### The density and minimum optical phonon frequency of crystals that contain lithium, as calculated

For 7 crystals that contain lithium, I calculated the density and minimum optical phonon frequency with LDA in SIESTA, and the results are in the table below.

```
crystal            structure  density (g/cm³)  min. optical phonon at Γ (cm⁻¹)
LiYCu4                 F-43m            6.955                           136.15
LiAg                I4_1/amd            6.481                           124.40
Li2MgPb              Heusler            5.511                           141.06
Li5TaO5                 C2/m            4.772                           117.63
LiNbO3      cubic perovskite            4.106                          -234.60
Na2Li2TeSe               R3m            3.101                            58.58
Li2O                  rutile            1.831                           145.41
```

As far as this table goes, knowing the minimum optical phonon frequency tells you little about the density. On average, the density is 3.570 g/cm³ for the 3 crystals that contain oxygen and 5.512 g/cm³ for the others. In terms of density, the range runs from 1.831 g/cm³ for Li2O up to 6.955 g/cm³ for LiYCu4. Any negative entries among the phonon frequencies are how imaginary frequencies are listed. Where they appear, the structure is not stable in this form.